The table lists minimum direct gaps for 11 crystals that contain yttrium, calculated with revTPSS in VASP. Before these calculations, each structure was relaxed with PBEsol. Unlike the other columns, the mean atomic mass is taken from the formula.

<table>
<tr><th>crystal</th><th>minimum direct gap (eV)</th><th>mean atomic mass (u)</th></tr>
<tr><td>YNiSb (half-Heusler)</td><td>1.258</td><td>89.79</td></tr>
<tr><td>YAlSe3 (Imma)</td><td>0.764</td><td>70.56</td></tr>
<tr><td>Lu2YScO6 (R32)</td><td>3.600</td><td>57.98</td></tr>
<tr><td>La3Y3TaNbO14 (P1)</td><td>3.365</td><td>53.70</td></tr>
<tr><td>Y2AlGaN4 (R3m)</td><td>1.113</td><td>41.32</td></tr>
<tr><td>Y3AlO6 (R3)</td><td>4.777</td><td>38.97</td></tr>
<tr><td>YSc3AlInN6 (Pmm2)</td><td>0.810</td><td>37.47</td></tr>
<tr><td>Y2ScAlO6 (P4/mmm)</td><td>2.426</td><td>34.57</td></tr>
<tr><td>YSc2Al2N5 (I4mm)</td><td>0.419</td><td>30.28</td></tr>
<tr><td>YSc2AlO6 (R3)</td><td>4.679</td><td>30.18</td></tr>
<tr><td>YSc2Al3N6 (Cm)</td><td>2.637</td><td>28.65</td></tr>
</table>

These entries show no clear dependence of the mean atomic mass on the minimum direct gap. At 4.777 eV, the minimum direct gap of Y3AlO6 is the largest minimum direct gap in the table. At 0.419 eV, that of YSc2Al2N5 is the smallest minimum direct gap.